Here you will find 10 point defects in crystals that contain silicon together with their gap between filled and empty levels and maximum atomic spin moment. Every value comes from a PBEsol calculation run in Quantum ESPRESSO 7.5.

```
crystal    crystal structure                                      defect  gap between filled and empty levels (eV)  max. spin moment of an atom (μB)
Mg2TiSiO6                 R3                  In-doped, cell of 40 atoms                                     0.000                              0.11
Na2SiO3               Cmc2_1                Na vacancy, cell of 35 atoms                                     0.000                              0.12
Mg2SiGeN4               P2_1  Mg vacancy (site 2 of 2), cell of 31 atoms                                     0.000                              0.26
FeSi                   P2_13                Fe vacancy, cell of 31 atoms                                     0.000                              0.53
MgZnSi2O6                 R3                Mg vacancy, cell of 39 atoms                                     0.000                              0.15
SiGeSn2O8                 C2                  Sb-doped, cell of 24 atoms                                     0.158                              0.20
SiGeO4                Pmn2_1                                     12.5% N                                     0.323                              0.58
Sc2SiGeO7                 Cm                                     4.76% N                                     0.547                              0.50
ScInSi2O7                 C2                                     7.14% N                                     0.617                              0.46
Si3GeO8                   C2  Si vacancy (site 2 of 2), cell of 47 atoms                                     0.666                              0.70
```

Grouping the rows helps here: the crystals that contain magnesium, 3 in all, have a mean gap between filled and empty levels of 0.000 eV, and the others have a mean of 0.330 eV. Looking at maximum atomic spin moment and gap between filled and empty levels side by side, most crystals with a larger maximum atomic spin moment also show a larger gap between filled and empty levels. An example that goes the other way: the maximum atomic spin moment of the Fe vacancy in FeSi (0.53 μB) is larger than that of Sb-doped SiGeSn2O8 (0.20 μB), and still the Fe vacancy in FeSi has a smaller gap between filled and empty levels, 0.000 eV compared with 0.158 eV.